The 9 crystals that contain hafnium in the table below were treated with PBE in SIESTA, and their calculated band gaps are listed. The geometries were taken from earlier relaxations performed with PBE+D3(BJ). The mean atomic mass given in the table is derived from the composition alone and is not a result of the calculations.

```
crystal             band gap (eV)  mean atomic mass (u)
HfVS4 (P-3m1)               0.000                 59.61
HfPtS4 (P2/m)               0.641                 83.64
ZrHf2NbSe8 (P-3m1)          0.000                 97.74
ZrHf3Se5S3 (P3m1)           0.170                 93.14
HfSn2S6 (R-3)               0.411                 67.59
HfVS4 (C2/m)                0.000                 59.61
Hf3Se2S4 (Cm)               0.653                 91.29
HfTeSe (P3m1)               0.000                128.35
Hf3SeS5 (P3m1)              0.510                 86.08
```

The band gap gives no useful indication of the mean atomic mass for the crystals listed here.